Calculated values of density of states near the Fermi level and work function for 11 films that contain indium follow. All runs used r2SCAN in VASP 6.6.1. Crystal structures come from a prior relaxation with PBE.

```
crystal         crystal structure                     film  DOS within 0.2 eV of the Fermi level (states/eV per atom)  work function (eV)
La2InNi2(101)              P4/mbm                    3.5 Å                                                      0.832               2.501
InTl(11-20)                  R-3m                    8.7 Å                                                      0.536               3.686
In4Au3Sn8(001)                  –  10 Å, In at the surface                                                      0.391               3.939
InCd3(10-10)                 R-3m                    5.8 Å                                                      0.371               4.012
ScInCu2(110)              Heusler                    9.1 Å                                                      0.556               4.108
InAg(11-20)               WC type                    4.9 Å                                                      0.554               4.339
Al3In(100)                 I4/mmm                   10.5 Å                                                      0.435               4.375
InAg2(11-20)                 R-3m                    4.7 Å                                                      0.455               4.390
In3Ni2(0001)                P-3m1                    5.4 Å                                                      0.682               4.406
In2Ni3Sb2(001)               C2/m                   10.3 Å                                                      0.554               4.555
GaIn2Te3(100)                Immm                    6.5 Å                                                      0.495               4.711
```

Knowing the work function of a crystal in this table says little about its density of states near the Fermi level. The highest density of states near the Fermi level belongs to La2InNi2(101), the lowest to InCd3(10-10). Averaged over the 3 crystals that contain nickel, the density of states near the Fermi level is 0.689 states/eV per atom. The remaining crystals average 0.474 states/eV per atom.